### Crystals of two elements: density and volume per atom

Below are density and volume per atom of 20 crystals of two elements. None of the values is measured. They were computed in VASP with PBE. The mean atomic mass column needs no calculation. The formula alone fixes it.

```
crystal     structure  density (g/cm³)  mean atomic mass (u)  volume per atom (Å³)
NaS       zinc blende            1.432                 27.52                31.913
AlCl3       ReO3 type            2.150                 33.33                25.741
Si5C             P3m1            2.485                 25.41                16.980
TiAl4            Immm            3.148                 31.16                16.438
LaMg2            Cmcm            3.651                 62.51                28.430
RbI         CsCl type            3.899                106.18                45.228
Li2Pd             R3m            4.234                 40.10                15.725
SiGe5            P3m1            4.672                 65.21                23.175
Si2Pb           I-4m2            5.439                 87.79                26.801
AlCd             R-3m            5.749                 69.70                20.133
NiGe      zinc blende            5.761                 65.66                18.926
In2O            Pn-3m            6.012                 81.88                22.614
SnSb7             R3m            6.374                121.38                31.620
Nb2Si    antifluorite            6.402                 71.30                18.495
NaTl         I4_1/amd            6.682                113.69                28.251
NbAs        NiAs type            7.887                 83.91                17.668
PtSi      zinc blende            9.264                111.58                20.001
PrTl3      Cu3Au type           10.924                188.51                28.656
SrPt2     cubic Laves           12.966                159.26                20.396
IrRu3            R-3m           14.701                123.86                13.990
```

The trend is positive. A higher mean atomic mass usually comes with a higher density. RbI goes against this trend. Its mean atomic mass is higher than that of NiGe, 106.18 u against 65.66 u. Yet its density is lower, 3.899 g/cm³ against 5.761 g/cm³. RbI falls below NiGe in density. It does so with the heavier atoms. The explanation is volume per atom: 45.228 Å³ for RbI, 18.926 Å³ for NiGe. Density is mean atomic mass divided by that volume. For density, IrRu3 leads with 14.701 g/cm³. NaS comes last with 1.432 g/cm³.

PBE tends to give slightly larger volumes than measured. The densities are correspondingly slightly too low.